### Crystals of two elements and their density and mean nearest-neighbour distance

For 10 crystals of two elements, the density and mean nearest-neighbour distance were calculated with PBE using VASP 6.6.1 and are given below. The mean atomic mass listed in the table is obtained from the formula alone.

```
crystal	structure	mean atomic mass (u)	density (g/cm³)	mean nearest-neighbour distance (Å)
Si7Ge9	P3m1	53.1	4.0	2.413
GeC	P6_3mc	42.3	5.8	1.993
TaGe	NiAs type	126.8	12.4	2.728
SiGe3	Cc	61.5	4.9	2.432
Nb2N	P-31m	66.6	8.2	2.164
NbNi3	Pmmn	67.2	9.0	2.533
NaS	CsCl type	27.5	2.3	2.946
PdO2	fluorite	46.1	7.3	2.167
V3S4	P6_3/m	40.2	4.0	2.342
MgZn	Pmma	44.8	4.1	2.849
```

The largest mean nearest-neighbour distance in the table is found for NaS (2.946 Å), the smallest for GeC (1.993 Å). In the present data, the density and the mean nearest-neighbour distance are not related in any evident way.